### Crystals that contain magnesium: density and volume per atom

Calculations with PET-OMAD-S in UPET provided the density and volume per atom of the 8 crystals that contain magnesium in the table. The column of mean atomic masses follows from the formulas and requires no calculation of the crystals.

\begin{tabular}{lrrr}
\hline
crystal & mean atomic mass (u) & density (g/cm³) & volume per atom (Å³) \\
\hline
Sr2MgH6 (P-3m1) & 22.8 & 3.3 & 11.6 \\
CsMgCl3 (P6\_3/mmc) & 52.7 & 3.2 & 27.6 \\
Mg6SeS5 (P-62m) & 32.1 & 3.0 & 18.0 \\
MgSiSb2 (R3m) & 74.0 & 4.1 & 30.2 \\
Mg6As3P (R-3m) & 40.2 & 2.9 & 22.8 \\
MgZn2Te2Se (Imm2) & 81.5 & 4.9 & 27.6 \\
Mg2PBr (P-6m2) & 39.9 & 2.7 & 24.2 \\
Mg2ZnCd2HgTe6 (C2) & 108.8 & 5.5 & 32.9 \\
\hline
\end{tabular}

Among the listed crystals, the volume per atom is largest for Mg2ZnCd2HgTe6 (32.9 Å³) and smallest for Sr2MgH6 (11.6 Å³). With some exceptions, the crystals with a higher mean atomic mass are also those with a larger volume per atom. Mg6As3P and Mg2PBr do not follow this trend. Mg6As3P has the higher mean atomic mass (40.2 u against 39.9 u), but its volume per atom is smaller (22.8 Å³ against 24.2 Å³).